The following density and mean nearest-neighbour distance of 11 crystals of space group P-3m1 were calculated with VASP at the rev-vdW-DF2 level.

| crystal | density (g/cm³) | mean nearest-neighbour distance (Å) |
|---|---|---|
| In2SeS | 5.0 | 2.61 |
| Lu2Ge2O5 | 7.5 | 2.26 |
| Ga2FeS4 | 3.9 | 2.29 |
| GaCCl | 4.2 | 2.01 |
| GeSb4Te7 | 6.4 | 3.03 |
| VPtSe4 | 7.5 | 2.52 |
| GeBi4Te7 | 7.5 | 3.08 |
| AlAg | 6.7 | 2.76 |
| PtO2 | 10.7 | 2.05 |
| TaSnSe4 | 7.1 | 2.67 |
| Mg2In2Te2O3 | 5.8 | 2.31 |

In this set, mean nearest-neighbour distances and densities vary without any clear connection.